We calculated the formation energy, mean nearest-neighbour distance and density of 7 crystals that contain magnesium with SevenNet-l3i5 in SevenNet. The results are collected in the table.

```
crystal       structure  formation energy (eV/atom)  mean nearest-neighbour distance (Å)  density (g/cm³)
Ca2Mg2OF6          Pmmn                      −3.515                                 2.10            3.025
MgHfO3              R-3                      −3.177                                 2.05            7.103
Mg3Zn2O5         I4/mmm                      −2.144                                 2.14            4.765
CaMg4PbS6O24        P-3                      −1.914                                 1.60            3.187
Na2MgCl4           Pbam                      −1.859                                 2.61            2.192
Mg2Cd3Te5           R3m                      −0.636                                 2.84            4.763
Mg14CdSb          P-6m2                      −0.039                                 3.15            2.613
```

In this set, CaMg4PbS6O24 has the smallest mean nearest-neighbour distance, 1.60 Å, and Mg14CdSb the largest, 3.15 Å. In general, the formation energy is higher where the mean nearest-neighbour distance is larger. Ca2Mg2OF6 and CaMg4PbS6O24 run against this tendency. The mean nearest-neighbour distance is 2.10 Å for Ca2Mg2OF6 and 1.60 Å for CaMg4PbS6O24, but the formation energy of Ca2Mg2OF6, −3.515 eV/atom, is lower than that of CaMg4PbS6O24, −1.914 eV/atom.